## Computed degree of spin polarisation near the Fermi level and density of states near the Fermi level for crystals that contain boron

Calculated values of the degree of spin polarisation near the Fermi level and density of states near the Fermi level for 18 crystals that contain boron are summarized below. The calculations used r2SCAN as implemented in VASP 6.6.1. The calculations start from structures that had been relaxed with PBE. The column for the mean atomic mass is derived from the formula rather than from the calculations.

| crystal | degree of spin polarisation (%) | mean atomic mass (u) | DOS within 0.2 eV of the Fermi level (states/eV per atom) |
|---|---|---|---|
| Mg2MnB6 (C2/m) | 14.4 | 18.71 | 0.204 |
| TiMn2B6 (R-3m) | 38.6 | 24.73 | 0.297 |
| FePtB2 (Amm2) | 25.7 | 68.14 | 0.310 |
| CoNiB2 (P4/mmm) | 23.6 | 34.81 | 0.332 |
| FeMoB2 (I4_1md) | 16.1 | 43.35 | 0.379 |
| FePdB2 (Amm2) | 37.7 | 45.97 | 0.384 |
| CrFeBSb (Pmn2_1) | 6.1 | 60.10 | 0.400 |
| MnFeB2 (Amm2) | 15.2 | 33.10 | 0.405 |
| RuBC (P-6m2) | 28.9 | 41.30 | 0.446 |
| MnCoB2 (I-4m2) | 9.0 | 33.87 | 0.468 |
| MnFe3B4 (Pm) | 19.2 | 33.21 | 0.528 |
| FeCoB2 (Amm2) | 29.6 | 34.10 | 0.547 |
| Mn6AlBSb (P-6) | 25.1 | 54.35 | 0.548 |
| ZnFe2B2 (Cmmm) | 19.8 | 39.74 | 0.560 |
| FeB (Pnma) | 43.2 | 33.33 | 0.568 |
| Zr2CrB2 (P4/mbm) | 65.7 | 51.21 | 0.629 |
| SmB5P (P4mm) | 67.0 | 33.63 | 0.724 |
| Hf4Cr2BN (P-3m1) | 6.8 | 105.35 | 0.772 |

Of all entries, SmB5P shows the highest degree of spin polarisation near the Fermi level and CrFeBSb the lowest, at 67.0 % and 6.1 % respectively. The density of states near the Fermi level does not follow the degree of spin polarisation near the Fermi level in any evident way here.